## Electron affinity, surface energy and ionisation energy of films with (11-20) faces

The table lists electron affinity, surface energy and ionisation energy for 11 films with (11-20) faces. All values were calculated with PBEsol in GPAW 26.7.0.

```
crystal           crystal structure    film  electron affinity (eV)  surface energy (J/m²)  ionisation energy (eV)
SrCaF4(11-20)                  R-3m   5.9 Å                     1.0                   0.60                   6.361
Rb4PdPtC4(11-20)              P-3m1   8.0 Å                     1.8                   0.37                   2.614
Sr2PH(11-20)                   P3m1   8.8 Å                     2.0                   0.60                   3.292
Sr2N(11-20)                    R-3m   7.6 Å                     2.1                   0.59                   2.188
MgO(11-20)                 P6_3/mmc  10.5 Å                     2.2                   1.24                   5.294
NaSbTe2(11-20)                 R-3m   4.4 Å                     3.1                   0.24                   4.442
Zn2BeS3(11-20)                 P3m1   5.5 Å                     3.9                   0.57                   6.197
AgHF2(11-20)                   R-3m   5.5 Å                     3.9                   0.20                   5.914
AlInSbP(11-20)                  R3m   8.5 Å                     4.1                   0.61                   5.090
BiSb3(11-20)                    R3m   8.7 Å                     4.2                   0.40                   4.323
AlInSe3(11-20)                  R3c  10.0 Å                     4.9                   0.39                   5.787
```

Knowing the electron affinity of a crystal in this table says little about its ionisation energy. The ionisation energy ranges from 2.188 eV for Sr2N(11-20) to 6.361 eV for SrCaF4(11-20).